We report calculated work function, mean nearest-neighbour distance and surface energy for 14 films that contain nickel. Calculations used PBEsol in the unnamed code.

```
crystal            crystal structure    film  work function (eV)  mean nearest-neighbour distance (Å)  surface energy (J/m²)
Ta2Ni3(110)                   P4/nmm   8.9 Å                4.79                                 2.48                   2.47
MnFe2Ni9(0001)                 P-3m1  12.1 Å                5.19                                 2.44                   2.44
Al4Co3Ni2Ru3(100)               P2/m   6.1 Å                4.88                                 2.43                   2.38
NiCu(110)                     P4/mmm   5.2 Å                5.00                                 2.44                   2.34
LuNi4P2(001)                P4_2/mnm   8.9 Å                4.41                                 2.29                   2.15
NiPd(110)                     P4/mmm  11.3 Å                5.09                                 2.55                   2.09
Al3NiRu(110)                    I4mm   8.6 Å                4.67                                 2.46                   1.78
Al6CoNiCu2(11-20)               P3m1   8.1 Å                4.69                                 2.39                   1.71
NiPd2IrGe2(100)               P4/nmm   5.6 Å                4.85                                 2.41                   1.65
NiSi2(111)                  fluorite   9.3 Å                4.54                                 2.31                   1.22
GaNiPdAs(100)                 Pmn2_1   3.5 Å                4.52                                 2.29                   1.20
Ni4BiAs3(100)                   Imm2   3.7 Å                4.47                                 2.31                   0.70
NiSbSe(001)                    P2_13   9.0 Å                4.58                                 2.41                   0.62
TlNi2S2(101)                  I4/mmm  10.7 Å                4.87                                 2.32                   0.50
```

A larger mean nearest-neighbour distance is mostly accompanied by a larger work function. Al3NiRu(110) deviates from this trend: its mean nearest-neighbour distance (2.46 Å) exceeds that of TlNi2S2(101) (2.32 Å), yet its work function (4.67 eV) is smaller than that of TlNi2S2(101) (4.87 eV). The tendency is also broken by Ta2Ni3(110) relative to Al4Co3Ni2Ru3(100): mean nearest-neighbour distance of 2.48 Å against 2.43 Å, but work function of 4.79 eV against 4.88 eV, so the work function of Ta2Ni3(110) is smaller despite its larger mean nearest-neighbour distance.